# Point defects in crystals that contain arsenic: outward shift of the neighbours and maximum shift of a host atom

We calculated the outward shift of the neighbours and maximum shift of a host atom of 11 point defects in crystals that contain arsenic with MACE-MPA-0, using MACE 0.3.16. The results are listed below.

```json
[
  {"crystal": "GaAlAs2", "crystal structure": "P3m1", "defect": "As vacancy (site 2 of 6), cell of 47 atoms", "mean outward shift of neighbours (Å)": -0.309, "max. shift of a host atom (Å)": 0.75},
  {"crystal": "BaPd2As2", "crystal structure": "I4/mmm", "defect": "As vacancy, cell of 24 atoms", "mean outward shift of neighbours (Å)": 0.444, "max. shift of a host atom (Å)": 0.55},
  {"crystal": "CdSnAsP", "crystal structure": "R3m", "defect": "P vacancy, cell of 27 atoms", "mean outward shift of neighbours (Å)": -0.036, "max. shift of a host atom (Å)": 0.45},
  {"crystal": "AlGa4As5", "crystal structure": "Cm", "defect": "Ga vacancy (site 1 of 4), cell of 29 atoms", "mean outward shift of neighbours (Å)": -0.252, "max. shift of a host atom (Å)": 0.26},
  {"crystal": "AlIn2As2P", "crystal structure": "Imm2", "defect": "As-on-Al antisite, cell of 30 atoms", "mean outward shift of neighbours (Å)": 0.094, "max. shift of a host atom (Å)": 0.22},
  {"crystal": "ZnCdSn2As4", "crystal structure": "I-4", "defect": "Sn-on-As antisite, cell of 40 atoms", "mean outward shift of neighbours (Å)": 0.123, "max. shift of a host atom (Å)": 0.21},
  {"crystal": "AlIn3SbAs3", "crystal structure": "R3m", "defect": "Sb-on-As antisite (site 3 of 3), cell of 32 atoms", "mean outward shift of neighbours (Å)": 0.120, "max. shift of a host atom (Å)": 0.13},
  {"crystal": "Ga6Sb3AsP2", "crystal structure": "Pm", "defect": "As-on-P antisite (site 1 of 2), cell of 24 atoms", "mean outward shift of neighbours (Å)": 0.081, "max. shift of a host atom (Å)": 0.12},
  {"crystal": "AlGa5As6", "crystal structure": "P3m1", "defect": "Al-on-As antisite (site 5 of 6), cell of 36 atoms", "mean outward shift of neighbours (Å)": 0.029, "max. shift of a host atom (Å)": 0.07},
  {"crystal": "GaIn4As5", "crystal structure": "Imm2", "defect": "As-on-In antisite (site 2 of 2), cell of 30 atoms", "mean outward shift of neighbours (Å)": -0.044, "max. shift of a host atom (Å)": 0.05},
  {"crystal": "KSnAs", "crystal structure": "P6_3mc", "defect": "K vacancy, cell of 23 atoms", "mean outward shift of neighbours (Å)": 0.003, "max. shift of a host atom (Å)": 0.02}
]
```

Knowing the maximum shift of a host atom of a crystal in this table tells little about its outward shift of the neighbours. The maximum shift of a host atom is largest for the As vacancy in GaAlAs2, at 0.75 Å, and smallest for the K vacancy in KSnAs, at 0.02 Å.